Density of states near the Fermi level and distance to the site's neighbours for a set of point defects in crystals that contain lithium

Below are calculated values of density of states near the Fermi level and distance to the site's neighbours for 12 point defects in crystals that contain lithium. The calculations used r2SCAN in the unnamed code.

```json
[
  {"crystal": "LiPd2Sn", "crystal structure": "Heusler", "defect": "Au-doped, cell of 32 atoms", "DOS within 0.4 eV of the Fermi level (states/eV per atom)": 0.386, "mean distance to neighbours (Å)": 2.776},
  {"crystal": "Ac4LiHgGe2", "crystal structure": "R-3m", "defect": "25% Ba", "DOS within 0.4 eV of the Fermi level (states/eV per atom)": 0.724, "mean distance to neighbours (Å)": 3.454},
  {"crystal": "Li5Al4", "crystal structure": "C2/m", "defect": "Pb-doped, cell of 72 atoms", "DOS within 0.4 eV of the Fermi level (states/eV per atom)": 0.143, "mean distance to neighbours (Å)": 3.010},
  {"crystal": "Li2NbOsO6", "crystal structure": "R-3", "defect": "V-doped, cell of 40 atoms", "DOS within 0.4 eV of the Fermi level (states/eV per atom)": 0.144, "mean distance to neighbours (Å)": 1.885},
  {"crystal": "Li2AuP", "crystal structure": "P6_3/mmc", "defect": "12.5% Mg", "DOS within 0.4 eV of the Fermi level (states/eV per atom)": 0.101, "mean distance to neighbours (Å)": 2.560},
  {"crystal": "LiMnPd2", "crystal structure": "Heusler", "defect": "Sn-doped, cell of 32 atoms", "DOS within 0.4 eV of the Fermi level (states/eV per atom)": 0.288, "mean distance to neighbours (Å)": 2.704},
  {"crystal": "Li7Mg", "crystal structure": "P-6m2", "defect": "Ag-doped, cell of 48 atoms", "DOS within 0.4 eV of the Fermi level (states/eV per atom)": 0.415, "mean distance to neighbours (Å)": 2.949},
  {"crystal": "LiOsO3", "crystal structure": "R-3c", "defect": "In-doped, cell of 40 atoms", "DOS within 0.4 eV of the Fermi level (states/eV per atom)": 0.521, "mean distance to neighbours (Å)": 2.031},
  {"crystal": "LiMg7", "crystal structure": "P-6m2", "defect": "11.1% Zr", "DOS within 0.4 eV of the Fermi level (states/eV per atom)": 0.374, "mean distance to neighbours (Å)": 3.155},
  {"crystal": "Li2MgCdAg4", "crystal structure": "R-3m", "defect": "In-doped, cell of 32 atoms", "DOS within 0.4 eV of the Fermi level (states/eV per atom)": 0.285, "mean distance to neighbours (Å)": 2.840},
  {"crystal": "LiFeP", "crystal structure": "P4/nmm", "defect": "Co-doped, cell of 24 atoms", "DOS within 0.4 eV of the Fermi level (states/eV per atom)": 0.409, "mean distance to neighbours (Å)": 2.200},
  {"crystal": "LiTi2O4", "crystal structure": "spinel", "defect": "12.5% Cl", "DOS within 0.4 eV of the Fermi level (states/eV per atom)": 0.476, "mean distance to neighbours (Å)": 2.424}
]
```

Of all entries, Ac4LiHgGe2 with 25% Ba shows the largest distance to the site's neighbours (3.454 Å). The smallest distance to the site's neighbours belongs to V-doped Li2NbOsO6 (1.885 Å). In this set, the density of states near the Fermi level does not follow the distance to the site's neighbours in any clear way.